**Table of density and volume per atom for crystals that contain cadmium**

For each of 17 crystals that contain cadmium, the table records the density and volume per atom as calculated with vdW-DF-cx in SIESTA 5.4.2.

| crystal | structure | density (g/cm³) | volume per atom (Å³) |
|---|---|---|---|
| Cd2I3Cl | R-3m | 5.290 | 33.53 |
| CdSnTeSe | P4/mmm | 6.677 | 27.21 |
| Cd3TeSeS | Cm | 5.423 | 29.39 |
| HfCd2SnO6 | C2/m | 8.118 | 12.64 |
| ZnCdO2 | P3m1 | 6.269 | 13.89 |
| KCdHCO3 | P-6m2 | 3.805 | 13.25 |
| CaLi4CdSn2 | R-3m | 4.303 | 20.15 |
| MgCd4Se5 | I-4m2 | 5.076 | 28.42 |
| In2CdTe4 | I-4 | 5.842 | 34.61 |
| ZnCdSe2 | R3m | 5.485 | 25.41 |
| MgCdS2 | Cm | 3.435 | 24.27 |
| CdZnS2 | P3m1 | 4.462 | 22.51 |
| CdHg4Te5 | Imm2 | 7.538 | 34.21 |
| Cd4IN6Cl | C2 | 6.659 | 14.46 |
| MgSc6CdC2 | Fm-3m | 3.793 | 18.85 |
| Cd2HgSeS2 | P3m1 | 5.839 | 26.94 |
| Mg2CdSn2S5 | I4/mmm | 4.359 | 21.29 |

Across the table, the density does not follow the volume per atom in any evident way. For any crystal, density follows from dividing the mean atomic mass by the volume per atom. When these are given in u and Å³ respectively, a factor of 1.6605 converts the result to g/cm³. No crystal in the table exceeds the volume per atom of In2CdTe4, which is 34.61 Å³, and none falls below that of HfCd2SnO6, which is 12.64 Å³.